# Crystals of three elements: minimum direct gaps

The table below covers 8 crystals of three elements. The minimum direct gaps in it were calculated with TPSS, using VASP 6.6.1. The structures weren't relaxed again. They had been relaxed with PBEsol before. The mean atomic mass column is just worked out from the formula of each crystal.

```
crystal         structure  mean atomic mass (u)  minimum direct gap (eV)
Ag5BiS4            Cmc2_1                    88                     0.58
TaBiO4               Cmmm                    76                     1.81
ZrHfO4               P2_1                    56                     3.92
KIO3               P2_1/m                    43                     3.13
OsSbS              P2_1/c                   115                     1.38
AlBiO3                R3c                    57                     3.01
KBrO3              P2_1/m                    33                     4.45
SrZrO3   cubic perovskite                    45                     3.80
```

If you sort by mean atomic mass, the minimum direct gap mostly goes down, so a higher mean atomic mass tends to come with a smaller minimum direct gap. Against the trend, ZrHfO4 has a higher mean atomic mass than KIO3, 56 u against 43 u, and a minimum direct gap that is larger, 3.92 eV against 3.13 eV.